## Point defects in crystals that contain zirconium: change in volume per atom and distance to the site's neighbours

The table below lists the change in volume per atom and distance to the site's neighbours of 20 point defects in crystals that contain zirconium, all calculated at the MACE-MPA-0+D3(BJ) level with MACE.

| crystal | crystal structure | defect | change in volume (%) | mean distance to neighbours (Å) |
|---|---|---|---|---|
| ZrHf3Se3S5 | Pm | P-doped, cell of 24 atoms | -0.20 | 2.5265 |
| ZrSnSe2S2 | P3m1 | 25% Cl | 0.71 | 2.6761 |
| ZrHf3S8 | C2/m | 12.5% Br | 3.70 | 2.7633 |
| ZrTiSeS3 | P3m1 | Sb-doped, cell of 24 atoms | 0.31 | 2.8140 |
| ZrHf3O8 | P-4m2 | Ta-doped, cell of 48 atoms | -0.17 | 1.9332 |
| ZrCdN2 | R-3m | S-doped, cell of 28 atoms | 3.31 | 2.6160 |
| ZrTiPb2O6 | Pmm2 | 25% Bi | -2.45 | 2.6086 |
| ZrSn2S6 | P-3m1 | Ta-doped, cell of 36 atoms | -0.72 | 2.4826 |
| ZrHf2S6 | P-3m1 | As-doped, cell of 36 atoms | 0.35 | 2.7220 |
| ZrSn4Se2S8 | P3m1 | 8.33% Bi | 0.82 | 2.8076 |
| Ba2ZrHfO6 | Fm-3m | Cs-doped, cell of 40 atoms | 0.51 | 3.0711 |
| ZrSnSeS3 | P3m1 | Sb-doped, cell of 24 atoms | 0.46 | 2.8946 |
| ZrHf3Se8 | P2/m | V-doped, cell of 24 atoms | -2.70 | 2.5537 |
| ZrSiC2 | P6_3mc | 12.5% Sc | -0.79 | 2.1353 |
| ZrO2 | P2_1/c | Ni-doped, cell of 24 atoms | -0.45 | 2.1957 |
| ZrSnSe3S | P3m1 | Sb-doped, cell of 24 atoms | -0.22 | 2.7022 |
| K2ZrO3 | Pnma | Rb-doped, cell of 24 atoms | 1.38 | 2.9403 |
| ZrHfSnSe6 | P3m1 | Sc-doped, cell of 36 atoms | 0.09 | 2.6897 |
| Zr2TiSiO8 | I-4m2 | V-doped, cell of 36 atoms | -1.75 | 2.2023 |
| Ba2ZrSnO6 | Fm-3m | Ti-doped, cell of 40 atoms | -1.27 | 2.0175 |

At 3.0711 Å, the distance to the site's neighbours of Cs-doped Ba2ZrHfO6 is the largest in the table, whereas that of Ta-doped ZrHf3O8, at 1.9332 Å, is the smallest. A larger change in volume per atom tends to accompany a larger distance to the site's neighbours in this table.

The tendency does not hold for Ta-doped ZrHf3O8 and ZrTiPb2O6 with 25% Bi. Although the change in volume per atom of Ta-doped ZrHf3O8 is larger (-0.17 % as against -2.45 %), its distance to the site's neighbours of 1.9332 Å is smaller than the 2.6086 Å of ZrTiPb2O6 with 25% Bi. A similar departure is seen for S-doped ZrCdN2 relative to Sb-doped ZrTiSeS3: with a change in volume per atom of 3.31 % against 0.31 %, S-doped ZrCdN2 has the larger value, and yet its distance to the site's neighbours is smaller, 2.6160 Å compared with 2.8140 Å for Sb-doped ZrTiSeS3.